### Calculated volume per atom and density of crystals of space group Cm that contain carbon

The table below lists the volume per atom and density of 16 crystals of space group Cm that contain carbon, as calculated with r2SCAN in VASP. The mean atomic mass is included for reference. It is obtained from the formula, not from the calculations.

| crystal | mean atomic mass (u) | volume per atom (Å³) | density (g/cm³) |
|---|---|---|---|
| Ta2W4CN5 | 98.28 | 10.479 | 15.57 |
| TaNb2W3C5 | 88.94 | 11.667 | 12.66 |
| V2W2B3C | 64.25 | 9.524 | 11.20 |
| Ti4TaW3C4 | 81.00 | 12.814 | 10.50 |
| Zr2Hf2CN3 | 74.18 | 12.029 | 10.24 |
| HfCrCN | 64.13 | 10.616 | 10.03 |
| TaNb2CO2 | 68.46 | 11.424 | 9.95 |
| Hf2Nb2Mo2C5 | 72.25 | 12.270 | 9.78 |
| HfTiC2 | 62.59 | 11.376 | 9.14 |
| Zr2HfMoC4 | 63.12 | 12.811 | 8.18 |
| Si2Ge3SnC6 | 38.74 | 12.036 | 5.34 |
| SiGe8SnC2 | 62.65 | 19.608 | 5.31 |
| ZrSi5Ge4C2 | 45.52 | 18.203 | 4.15 |
| Si3GeC6 | 22.90 | 9.802 | 3.88 |
| SiC3 | 16.03 | 8.455 | 3.15 |
| Si3C | 24.07 | 15.087 | 2.65 |

Crystals with a higher density mostly have a higher mean atomic mass as well. An exception is found in V2W2B3C and Zr2Hf2CN3: V2W2B3C has the higher density of the two (11.20 g/cm³ against 10.24 g/cm³), yet its mean atomic mass is lower than that of Zr2Hf2CN3 (64.25 u against 74.18 u). The lower density of Zr2Hf2CN3 compared with V2W2B3C results from the room taken up by its atoms: the volume per atom is 12.029 Å³ for Zr2Hf2CN3 against 9.524 Å³ for V2W2B3C. The mean atomic mass of Zr2Hf2CN3 is in fact larger, but density is mass per volume, and the difference in volume is the greater effect. HfCrCN and Hf2Nb2Mo2C5 constitute a further counterexample. The higher density is obtained for HfCrCN, at 10.03 g/cm³ compared with 9.78 g/cm³ for Hf2Nb2Mo2C5. Nevertheless, the mean atomic mass of HfCrCN (64.13 u) is lower than the 72.25 u calculated for Hf2Nb2Mo2C5. The mean density is 4.08 g/cm³ among the 6 crystals that contain silicon and 10.72 g/cm³ among those that do not. Ta2W4CN5 is found to have the highest density in the table (15.57 g/cm³), while Si3C has the lowest (2.65 g/cm³). Some of the crystals considered here exist only on paper, and calculations of this kind give no indication of whether all of them can be made.